A comparison of shear modulus and density in crystals that contain molybdenum

In the following table, 15 crystals that contain molybdenum are compared by their shear modulus and density. These values come from calculations with PET-MAD-S 1.6 in UPET 0.3.1.

<table>
<tr><th>crystal</th><th>structure</th><th>shear modulus (GPa)</th><th>density (g/cm³)</th></tr>
<tr><td>W4MoN5</td><td>P-6m2</td><td>125.49</td><td>14.79</td></tr>
<tr><td>Hf2WMoN4</td><td>P-6m2</td><td>162.53</td><td>13.55</td></tr>
<tr><td>PtIrMo6</td><td>Pm-3</td><td>74.73</td><td>12.97</td></tr>
<tr><td>Rh9Mo</td><td>P-6m2</td><td>106.81</td><td>12.15</td></tr>
<tr><td>TaNbMo3</td><td>Cm</td><td>79.45</td><td>11.24</td></tr>
<tr><td>TaMo6</td><td>Fmmm</td><td>95.91</td><td>11.17</td></tr>
<tr><td>TaWMo2N4</td><td>P3m1</td><td>61.48</td><td>10.44</td></tr>
<tr><td>WMoB4</td><td>R3m</td><td>189.49</td><td>9.79</td></tr>
<tr><td>NbMo</td><td>Cmme</td><td>58.34</td><td>9.28</td></tr>
<tr><td>NbMo</td><td>Imma</td><td>59.41</td><td>9.26</td></tr>
<tr><td>WMoO4</td><td>P2_1/c</td><td>145.39</td><td>8.67</td></tr>
<tr><td>Nb2MoN3</td><td>Cmcm</td><td>161.72</td><td>8.54</td></tr>
<tr><td>Zr2MoN3</td><td>P-3m1</td><td>87.22</td><td>7.74</td></tr>
<tr><td>Zr2Mo2SiC3</td><td>P6_3mc</td><td>113.79</td><td>7.03</td></tr>
<tr><td>ZrMoCS</td><td>P3m1</td><td>82.47</td><td>6.78</td></tr>
</table>

The shear modulus ranges from 58.34 GPa for NbMo (Cmme) up to 189.49 GPa for WMoB4. In this table, there is no clear relation between the density and the shear modulus. The mean shear modulus is 136.88 GPa for the 5 crystals that contain tungsten and 91.98 GPa for the others.